# The density and volume per atom of elemental crystals

The table below lists the density and volume per atom of 10 elemental crystals, all calculated with HSE06 in VASP 6.6.1.

| crystal | structure | density (g/cm³) | volume per atom (Å³) |
|---|---|---|---|
| Na | hcp | 1.0 | 37.8 |
| Ba | Pm-3m | 3.8 | 60.1 |
| Ge | Pm-3m | 6.2 | 19.6 |
| Bi | bcc | 11.5 | 30.2 |
| Cs | bcc | 1.8 | 122.5 |
| Ni | fcc | 9.1 | 10.7 |
| Nb | Pm-3m | 7.4 | 20.9 |
| Pb | bcc | 10.7 | 32.2 |
| K | bcc | 0.8 | 76.5 |
| K | fcc | 0.9 | 74.3 |

On the whole, the volume per atom is smaller where the density is higher. This is a tendency, not a strict law. One departure from the rule is found in Pb, whose density of 10.7 g/cm³ is higher than the 6.2 g/cm³ of Ge, while its volume per atom of 32.2 Å³ is larger than the 19.6 Å³ of Ge. Density is the mean atomic mass divided by the volume per atom. For Pb the volume per atom is larger than for Ge, but the mean atomic mass is also larger, 207 u against 73 u, and by enough to make Pb the denser crystal. Of all the crystals in the table, Bi has the highest density, 11.5 g/cm³, and K (bcc) the lowest, 0.8 g/cm³.